## Minimum optical phonon frequency, lattice parameter a and maximum zone-centre phonon frequency without LO shift of selected crystals of space group P-62m that contain bismuth

The table below lists minimum optical phonon frequency, lattice parameter a and maximum zone-centre phonon frequency without LO shift for 6 crystals of space group P-62m that contain bismuth, calculated with PET-OMat-S in UPET. The average atomic mass column is taken from the chemical formula, not computed.

```
crystal     min. optical phonon at Γ (cm⁻¹)  a (Å)  mean atomic mass (u)  max. phonon at Γ, no LO shift (cm⁻¹)
Li6CoBi2                               29.2  7.887                  57.6                                385.11
MnFeBi                                −53.9  7.327                 106.6                                209.07
Zr6GeBi2                               73.2  7.750                 115.3                                277.25
Ba2NaLiBi2                             42.9  8.584                 120.4                                248.51
ZrRuBi                                −69.7  6.981                 133.8                                210.19
LaHf3Bi5                               12.2  9.640                 191.0                                151.01
```

As mean atomic mass goes up, maximum zone-centre phonon frequency without LO shift mostly goes down: entries with a higher mean atomic mass usually show a lower maximum zone-centre phonon frequency without LO shift. Compare Ba2NaLiBi2 with MnFeBi: mean atomic mass 120.4 u against 106.6 u, so Ba2NaLiBi2 has the higher mean atomic mass. Its maximum zone-centre phonon frequency without LO shift, 248.51 cm⁻¹, is still higher than the 209.07 cm⁻¹ of MnFeBi. The highest maximum zone-centre phonon frequency without LO shift in the table belongs to Li6CoBi2 (385.11 cm⁻¹), the lowest to LaHf3Bi5 (151.01 cm⁻¹). A negative phonon frequency here is the usual way of writing an imaginary one. It indicates that the structure is not stable in this form.